# Values of effective electron mass and effective hole mass for a set of crystals that contain aluminium

For 16 crystals that contain aluminium, I calculated the effective electron mass and effective hole mass with LDA in SIESTA, and the results are in the table below. All structures had been relaxed beforehand with PBEsol. Only the mean atomic mass is not a result of the calculations, since it follows from the formula.

\begin{tabular}{lrrrr}
\hline
crystal & structure & electron mass (mₑ) & hole mass (mₑ) & mean atomic mass (u) \\
\hline
Al2GaInSb4 & Cm & 0.03 & 0.1 & 90.69 \\
AlGaInAs3 & Imm2 & 0.03 & 0.1 & 72.72 \\
Al3InSb4 & P-4m2 & 0.06 & 0.1 & 85.35 \\
Al3Ga4As7 & R3m & 0.05 & 0.1 & 63.16 \\
Al2SbAs & F-43m & 0.09 & 0.2 & 62.66 \\
AlSb & wurtzite & 0.15 & 0.2 & 74.37 \\
Al2GaIn2As2P3 & Pm & 0.11 & 0.2 & 59.61 \\
AlB3As4 & P-43m & 0.32 & 0.2 & 44.89 \\
Sc4AlGaN6 & C2/m & 0.33 & 0.4 & 30.05 \\
AlP & wurtzite & 0.32 & 0.4 & 28.98 \\
Sc3Al2InN6 & Cm & 0.47 & 0.6 & 32.31 \\
AlB3N4 & Pm & 0.63 & 1.0 & 14.43 \\
Al4GaN5 & R-3m & 0.45 & 1.0 & 24.77 \\
ScAlGa2N4 & P-42m & 0.28 & 1.6 & 33.43 \\
YAlGa2N4 & Pm & 0.19 & 1.7 & 38.92 \\
AlGa3O6 & Cm & 0.27 & 3.9 & 33.21 \\
\hline
\end{tabular}

On average, the effective electron mass is 0.39 mₑ for the 6 crystals that contain nitrogen and 0.14 mₑ for the others. On the whole, the mean atomic mass falls as the effective electron mass rises in this table. AlB3As4 doesn't follow this. Its effective electron mass is larger than that of AlGa3O6 (0.32 mₑ against 0.27 mₑ), yet its mean atomic mass, 44.89 u, is higher than the 33.21 u of AlGa3O6.